Exercise: comparing surface energy, mean nearest-neighbour distance and ionisation energy across films with (110) faces that contain carbon

Here we look at 8 films with (110) faces that contain carbon. Their surface energy, mean nearest-neighbour distance and ionisation energy were calculated with PBEsol, using GPAW, and are collected in the table.

| crystal | crystal structure | film | surface energy (J/m²) | mean nearest-neighbour distance (Å) | ionisation energy (eV) |
|---|---|---|---|---|---|
| NaC(110) | I4_1/acd | 7.1 Å | 0.5 | 1.887 | 4.93 |
| SiCO4(110) | C222_1 | 4.4 Å | 0.5 | 1.435 | 8.55 |
| Si3GeC2(110) | C222_1 | 13.6 Å | 1.4 | 2.003 | 4.77 |
| Si3Ge2C3(110) | Fmm2 | 4.7 Å | 1.4 | 1.890 | 4.47 |
| Si2C(110) | Imma | 6.4 Å | 1.5 | 1.806 | 4.99 |
| Ge3C2(110) | Imm2 | 11.4 Å | 1.7 | 2.034 | 4.56 |
| TiC(110) | zinc blende | 11.6 Å | 2.1 | 1.994 | 3.52 |
| HfC(110) | zinc blende | 7.1 Å | 2.1 | 2.102 | 3.41 |

With ionisation energies of 4.93 eV and 4.99 eV, NaC(110) and Si2C(110) are close in ionisation energy, but their surface energies (0.5 J/m² and 1.5 J/m²) are not. If we order the crystals by ionisation energy, the surface energy mostly falls along the list. A case that runs against it is Si2C(110), whose ionisation energy of 4.99 eV exceeds the 4.77 eV of Si3GeC2(110), while its surface energy of 1.5 J/m² is higher than the value for Si3GeC2(110), 1.4 J/m².